For 9 crystals of three elements, the Debye temperature, volume per atom, formation energy and minimum optical phonon frequency were calculated with PET-MAD-S 1.6+D3(BJ) in UPET and collected in the table below.

| crystal | structure | elastic Debye temperature (K) | volume per atom (Å³) | formation energy (eV/atom) | min. optical phonon at Γ (cm⁻¹) |
|---|---|---|---|---|---|
| NaCdF3 | cubic perovskite | 313.32 | 16.23 | −2.51 | −135.08 |
| PdPtTe4 | P2_1/c | 137.47 | 24.46 | −0.28 | 38.99 |
| GaIn5P6 | P-4m2 | 304.23 | 24.40 | −0.37 | 48.50 |
| MgZnSe2 | P3m1 | 258.58 | 24.11 | −1.14 | 54.70 |
| Ga3In2As5 | C2 | 285.47 | 24.55 | −0.40 | 73.19 |
| CaPbF4 | R-3m | 304.62 | 15.30 | −3.43 | 86.86 |
| LiAsCl6 | R-3 | 260.82 | 21.68 | −0.97 | 88.65 |
| GaRu2P | P2_1 | 403.65 | 13.60 | −0.52 | 122.63 |
| Sc5InN6 | C2/m | 791.10 | 11.36 | −1.92 | 139.56 |

The highest Debye temperature was calculated for Sc5InN6, at 791.10 K, and the lowest Debye temperature for PdPtTe4, at 137.47 K. The table showed a tendency for crystals of larger volume per atom to have a lower Debye temperature. Not every crystal followed this tendency. GaIn5P6, with a volume per atom of 24.40 Å³, had a larger volume per atom than LiAsCl6 (21.68 Å³), yet its Debye temperature of 304.23 K was higher than the 260.82 K of LiAsCl6. Taken separately, the 3 crystals that contain indium averaged 460.27 K in Debye temperature, while the others averaged 279.74 K.

The phonon frequencies in the table were recorded with imaginary values shown as negative ones. Any such value indicated that the structure was unstable in this form.